Calculated values of volume per atom and density for crystals of three elements

I ran PBE calculations in VASP for 20 crystals of three elements, and the table gives the volume per atom and density that came out of them. The mean atomic mass is not a result of the calculations. It follows from the formula. PBE usually gives volumes slightly larger than measured, and so densities slightly too low.

| crystal | structure | volume per atom (Å³) | density (g/cm³) | mean atomic mass (u) |
|---|---|---|---|---|
| Be3ReH | P4/mmm | 10.3 | 6.9 | 43 |
| YAl3N4 | I4/mmm | 10.4 | 4.5 | 28 |
| V2SiN2 | P-3m1 | 11.0 | 4.8 | 32 |
| Ga3AlN4 | Cm | 11.5 | 5.3 | 37 |
| AlB3P4 | Cm | 13.8 | 2.7 | 23 |
| PrTaH2 | P6mm | 14.9 | 9.0 | 81 |
| KSiH | P4/mmm | 17.8 | 2.1 | 23 |
| AgHgF3 | cubic perovskite | 18.5 | 6.6 | 73 |
| MgSn2N2 | P4mm | 18.9 | 5.1 | 58 |
| GaAlAs2 | R-3m | 19.3 | 5.3 | 62 |
| SnBiF3 | cubic perovskite | 20.3 | 6.3 | 77 |
| TiGaSb | P-6m2 | 20.8 | 6.4 | 80 |
| Ti2SnS | P6/mmm | 22.1 | 4.6 | 62 |
| Ca3Sn3N2 | P4/mmm | 22.3 | 4.7 | 63 |
| V3NiPb | Pm-3m | 23.2 | 6.0 | 84 |
| Sc3Hf2N | Cmmm | 24.9 | 5.6 | 84 |
| Hf3PtBi | Pm-3m | 26.4 | 11.8 | 188 |
| In2SbSe3 | P-4m2 | 26.6 | 6.1 | 98 |
| La2TaO2 | P4/mmm | 28.3 | 5.8 | 98 |
| SrDy3Ru | P6/mmm | 38.2 | 5.9 | 135 |

A higher mean atomic mass usually goes with a higher density here. Compare Sc3Hf2N with Be3ReH. Although Sc3Hf2N has the higher mean atomic mass, 84 u against 43 u, its density of 5.6 g/cm³ is lower than that of Be3ReH, 6.9 g/cm³. I find Sc3Hf2N less dense than Be3ReH even though its atoms are heavier. Each atom occupies 24.9 Å³, against 10.3 Å³ in Be3ReH, and this outweighs the extra mass. Of all the crystals here, Hf3PtBi has the highest density (11.8 g/cm³), while KSiH has the lowest (2.1 g/cm³).